**Formation energy and band gap for a set of crystals of space group Imma**

Calculations with PBE in ABINIT have given us the formation energy and band gap of 8 crystals of space group Imma, which are set out in the table below. The mean atomic mass depends only on the formula, so it is not an outcome of the calculations.

| crystal | mean atomic mass (u) | formation energy (eV/atom) | band gap (eV) |
|---|---|---|---|
| CsAlSO | 52.0 | −1.8572 | 3.00 |
| ScVW | 93.2 | 0.1071 | 0.00 |
| HfSnS4 | 70.9 | −0.9125 | 0.32 |
| Sc3GaN4 | 32.6 | −1.4101 | 0.40 |
| TiVC2 | 30.7 | −0.6847 | 0.00 |
| TiSnS4 | 49.1 | −0.7686 | 0.00 |
| TiTaAl4 | 56.1 | −0.3304 | 0.00 |
| ZrVW | 108.7 | −0.0876 | 0.00 |

Among these crystals, ScVW has the highest formation energy, at 0.1071 eV/atom, while CsAlSO has the lowest, at −1.8572 eV/atom. Looking across the table, the formation energy and the band gap mostly move in opposite directions, so that a higher formation energy usually comes with a smaller band gap. For the rest of the table the mean formation energy is −1.0558 eV/atom, whereas for the 3 crystals that contain vanadium it is −0.2217 eV/atom.

It is worth recalling that PBE tends to give band gaps below the measured values.